# Crystals of space group R3m: band gap, effective electron mass and effective hole mass

For 9 crystals of space group R3m we give the band gap, effective electron mass and effective hole mass. All values were computed with AM05 using VASP. The geometries used here come from relaxations with PBEsol.

| crystal | band gap (eV) | electron mass (mₑ) | hole mass (mₑ) |
|---|---|---|---|
| ScZnAlO4 | 2.58 | 0.319 | 1.09 |
| TiSnPb2O6 | 2.57 | 0.871 | 0.75 |
| ScZnInO4 | 1.90 | 0.266 | 1.92 |
| Si4Ge3SnC8 | 1.21 | 0.328 | 0.45 |
| YScGaInN4 | 0.93 | 0.342 | 0.62 |
| Si4GeSn3C8 | 0.87 | 0.319 | 0.45 |
| Ga3In2P5 | 0.85 | 0.122 | 0.22 |
| Ga4InAs2P3 | 0.82 | 0.071 | 0.14 |
| Zn5Te3S2 | 0.38 | 0.120 | 0.22 |

Of all the entries, ScZnAlO4 has the largest band gap, at 2.58 eV. The smallest is that of Zn5Te3S2, at 0.38 eV. The band gap and the effective hole mass tend to rise together.

Compare ScZnAlO4 with ScZnInO4: the band gap is 2.58 eV and 1.90 eV respectively, so ScZnAlO4 has the larger band gap, yet its effective hole mass is smaller (1.09 mₑ against 1.92 mₑ). The 3 crystals that contain oxygen have a mean band gap of 2.35 eV. The others average 0.84 eV.

Bear in mind that AM05 usually gives band gaps below the measured values.